# Calculated band gap, effective electron mass and effective hole mass of crystals of space group I4/mmm

The table lists the band gap, effective electron mass and effective hole mass of 8 crystals of space group I4/mmm. The values were calculated with GLLB-SC in GPAW. All structures were first relaxed with r2SCAN. The values were then calculated on these structures. The column for mean atomic mass is taken from the formula of each crystal. It is not a calculated result.

| crystal | band gap (eV) | electron mass (mₑ) | mean atomic mass (u) | hole mass (mₑ) |
|---|---|---|---|---|
| CaO2 | 5.373 | 1.7 | 24.03 | 2.7 |
| SrS2 | 3.096 | 1.0 | 50.58 | 1.1 |
| Al2GaN3 | 4.497 | 0.6 | 27.62 | 0.8 |
| BaO2 | 5.508 | 0.6 | 56.44 | 3.8 |
| SrSe2 | 1.649 | 0.5 | 81.85 | 0.8 |
| Sr2SnO4 | 5.521 | 0.4 | 51.14 | 1.7 |
| Sc2GaN3 | 1.940 | 0.4 | 33.61 | 0.4 |
| Bi2Cl5F | 2.679 | 0.2 | 76.78 | 0.2 |

The effective hole mass and the band gap tend to rise together. A larger effective hole mass usually goes with a larger band gap. The tendency does not hold for SrSe2 and Bi2Cl5F. The effective hole mass of SrSe2 is larger: 0.8 mₑ against 0.2 mₑ. But its band gap is smaller: 1.649 eV against 2.679 eV. The mean effective hole mass is 2.7 mₑ for the 3 crystals that contain oxygen. It is 0.7 mₑ for the rest.